# Calculated density and mean nearest-neighbour distance of crystals that contain germanium

The density and mean nearest-neighbour distance of 13 crystals that contain germanium in this table come from PET-MAD-S 1.6 calculations in UPET 0.3.1.

| crystal | structure | density (g/cm³) | mean nearest-neighbour distance (Å) |
|---|---|---|---|
| ZrHfSi2Ge2 | C2 | 7.6 | 2.68 |
| SiGeSn3 | R3m | 5.1 | 2.61 |
| ScGeBiTe2S2 | Pmm2 | 5.2 | 2.60 |
| TiVSi3Ge | C2 | 5.2 | 2.51 |
| SiGe | P2/c | 5.0 | 2.50 |
| GeSn2C | Pmn2_1 | 6.2 | 2.30 |
| Co4Si3Ge | R3 | 7.5 | 2.30 |
| SnGeSiC | Pmm2 | 5.3 | 2.12 |
| Si2GePb3N8 | Pm | 7.2 | 1.88 |
| Hf2SiGeO8 | Cmm2 | 7.8 | 1.87 |
| HfSiGeSnO8 | P-1 | 7.0 | 1.86 |
| Si2GeO6 | C222 | 2.9 | 1.62 |
| Ge2CO6 | C2 | 4.2 | 1.54 |

Density ranges from 2.9 g/cm³ for Si2GeO6 to 7.8 g/cm³ for Hf2SiGeO8. Between the mean nearest-neighbour distance and the density of these crystals no clear connection appears. Split by whether they contain hafnium, the crystals give mean density values of 7.5 g/cm³ (3 crystals) and 5.4 g/cm³ (the rest).